Poisson's ratio, transverse speed of sound and longitudinal speed of sound computed for crystals that contain oxygen

Values of Poisson's ratio, transverse speed of sound and longitudinal speed of sound for 14 crystals that contain oxygen follow. They were calculated with MACE-MPA-0 in MACE.

| crystal | structure | Poisson's ratio | transverse speed of sound (km/s) | longitudinal speed of sound (km/s) |
|---|---|---|---|---|
| Mg2Al3GaO8 | Cm | 0.34 | 4.0 | 8.2 |
| MgAl4CdO8 | F-43m | 0.31 | 4.2 | 8.0 |
| ScAlO3 | P3m1 | 0.25 | 3.9 | 6.8 |
| LaYSi2O7 | C2 | 0.33 | 3.3 | 6.6 |
| Y3InO6 | R3 | 0.32 | 3.2 | 6.3 |
| Ba2LuNbO6 | Fm-3m | 0.26 | 3.4 | 6.0 |
| TaRuO4 | Cmmm | 0.36 | 2.7 | 5.9 |
| HfCd2SnO6 | P4/m | 0.31 | 3.1 | 5.8 |
| ThGeO4 | I4_1/amd | 0.34 | 2.8 | 5.6 |
| La2CdSiO6 | R-3 | 0.37 | 2.4 | 5.3 |
| ZrTeO | P2_13 | 0.38 | 2.1 | 4.9 |
| MgZn2HgO4 | P3m1 | 0.42 | 1.6 | 4.4 |
| ZnPtO2 | R-3m | 0.32 | 2.2 | 4.4 |
| La3InO | Pm-3m | 0.27 | 2.3 | 4.1 |

Crystals with a higher longitudinal speed of sound mostly have a higher transverse speed of sound. ZrTeO is an exception: its longitudinal speed of sound is higher than that of La3InO (4.9 km/s against 4.1 km/s), yet its transverse speed of sound is lower (2.1 km/s against 2.3 km/s).

Averaged over the 3 crystals that contain aluminium, the transverse speed of sound is 4.0 km/s. Over the others it is 2.6 km/s. The transverse speed of sound ranges from 1.6 km/s for MgZn2HgO4 to 4.2 km/s for MgAl4CdO8.